Mean nearest-neighbour distance, density and band gap across crystals that contain oxygen, calculated values

I ran AM05 calculations in SIESTA for 9 crystals that contain oxygen and collected their mean nearest-neighbour distance, density and band gap in the table below.

<table>
<tr><th>crystal</th><th>structure</th><th>mean nearest-neighbour distance (Å)</th><th>density (g/cm³)</th><th>band gap (eV)</th></tr>
<tr><td>CsLiCrO4</td><td>F-43m</td><td>1.93</td><td>3.16</td><td>2.936</td></tr>
<tr><td>CsPH2O4</td><td>P2_1/m</td><td>1.48</td><td>3.26</td><td>5.416</td></tr>
<tr><td>TiAlBi2O6</td><td>Amm2</td><td>2.01</td><td>8.38</td><td>0.000</td></tr>
<tr><td>CaSnO3</td><td>I4/mcm</td><td>2.14</td><td>5.35</td><td>1.885</td></tr>
<tr><td>KNa2Ti2AgO6</td><td>C2</td><td>2.05</td><td>3.78</td><td>1.962</td></tr>
<tr><td>Li2BiAsO6</td><td>R3</td><td>1.95</td><td>5.74</td><td>1.326</td></tr>
<tr><td>Sr2InAgO4</td><td>P4/mmm</td><td>2.20</td><td>5.38</td><td>1.240</td></tr>
<tr><td>LiNb2O5</td><td>Cmcm</td><td>1.92</td><td>4.51</td><td>0.000</td></tr>
<tr><td>YNbO4</td><td>Cmmm</td><td>2.02</td><td>5.16</td><td>2.182</td></tr>
</table>

- The density ranges from 3.16 g/cm³ for CsLiCrO4 to 8.38 g/cm³ for TiAlBi2O6.
- Sorting the table by band gap puts most crystals in roughly the reverse order by density, so a larger band gap usually means a lower density.
- Not every crystal fits. Compared with LiNb2O5, Li2BiAsO6 has a larger band gap (1.326 eV versus 0.000 eV) but a higher density (5.74 g/cm³ versus 4.51 g/cm³).